**Table of mean nearest-neighbour distance and c-axis product of resistivity and mean free path for crystals of two elements**

For 14 crystals of two elements, the mean nearest-neighbour distance and c-axis product of resistivity and mean free path were calculated with PBE+D3(BJ) using VASP 6.6.1, and the results are given below.

```
crystal  structure  mean nearest-neighbour distance (Å)  c-axis product of resistivity and mean free path (×10⁻¹⁶ Ω m²)
NbO2           R3m                                 2.08                                                         397.460
TaO2           R3m                                 2.08                                                         345.900
Ca2N          R-3m                                 2.41                                                         208.686
ZrF           R-3m                                 2.28                                                         144.860
TaS2          R-3m                                 2.47                                                          90.435
TiS2     CdI2 type                                 2.41                                                          66.200
VSe2      P6_3/mmc                                 2.48                                                          64.438
BiI2        I4/mmm                                 3.36                                                          50.232
TaTe2     P6_3/mmc                                 2.79                                                          42.810
VSe2     CdI2 type                                 2.47                                                          38.040
TaSe2    CdI2 type                                 2.60                                                          28.242
NbS2      P6_3/mmc                                 2.47                                                          27.838
AgAu        P4/mmm                                 2.86                                                           9.938
AlCu        P4/mmm                                 2.57                                                           6.594
```

Among the listed crystals, the c-axis product of resistivity and mean free path of NbO2 is largest and that of AlCu is smallest, with 397.460 ×10⁻¹⁶ Ω m² and 6.594 ×10⁻¹⁶ Ω m² respectively. A tendency is seen for the mean nearest-neighbour distance to be smaller where the c-axis product of resistivity and mean free path is larger. Against this tendency, the mean nearest-neighbour distance of BiI2 (3.36 Å) is larger than that of NbS2 (2.47 Å), even though the c-axis product of resistivity and mean free path of BiI2 (50.232 ×10⁻¹⁶ Ω m²) is larger than that of NbS2 (27.838 ×10⁻¹⁶ Ω m²).